Computed band gap and effective hole mass in a set of crystals that contain arsenic

The table below lists band gap and effective hole mass for 7 crystals that contain arsenic, calculated with PBEsol in VASP. Not all of these crystals are known to be obtainable. Such calculations cannot decide this, and some exist only in calculation.

```
crystal             band gap (eV)  hole mass (mₑ)
Ga7As3P4 (R3m)                0.9             0.2
Al5AsP4 (Imm2)                1.3             0.4
Al5InAs2P4 (Cm)               1.6             0.4
AlGa3As3P (Amm2)              0.9             0.1
B4Sb2AsP (Cm)                 0.6             0.2
Nb2AsPO8 (Pc)                 2.3             2.7
Al3Ga2As4P (I-4m2)            1.1             0.2
```

As a tendency, the crystals whose band gap is larger also show a larger effective hole mass. One departure from this concerns AlGa3As3P and B4Sb2AsP. Although the band gap of AlGa3As3P is larger, at 0.9 eV against 0.6 eV, its effective hole mass is smaller, at 0.1 mₑ against 0.2 mₑ.